# Calculated volume per atom, net spin moment per atom, density and density of states near the Fermi level of crystals of space group P4/nmm

Values of volume per atom, net spin moment per atom, density and density of states near the Fermi level for 8 crystals of space group P4/nmm are given below. They were calculated with GPAW at the PBEsol level.

```
crystal  volume per atom (Å³)  net moment per atom (μB)  density (g/cm³)  DOS within 0.2 eV of the Fermi level (states/eV per atom)
Fe2As                    12.4                      1.05             8.32                                                       0.99
MnAlSn                   16.8                      0.62             6.60                                                       0.62
LaCrAsO                  17.9                      0.57             6.55                                                       0.36
BaMnPF                   18.4                      0.33             5.47                                                       0.60
VNiPd                    13.3                      0.30             8.96                                                       1.02
BaCoPF                   17.9                      0.12             5.73                                                       0.34
CsFeSb                   36.2                      0.00             4.74                                                       1.18
CsVSb                    36.0                      0.00             4.70                                                       1.12
```

A larger volume per atom tends to go with a lower density. This is a tendency, not a strict rule. VNiPd and Fe2As go against this tendency. VNiPd has the larger volume per atom of the two (13.3 Å³ against 12.4 Å³). Yet its density is higher: 8.96 g/cm³ against 8.32 g/cm³. Heavier atoms make VNiPd the denser of the two. Its mean atomic mass is 72.0 u, while that of Fe2As is 62.2 u. This more than makes up for the larger volume per atom of VNiPd. Whether every crystal here can be made is not shown by these calculations. Some are known only on paper.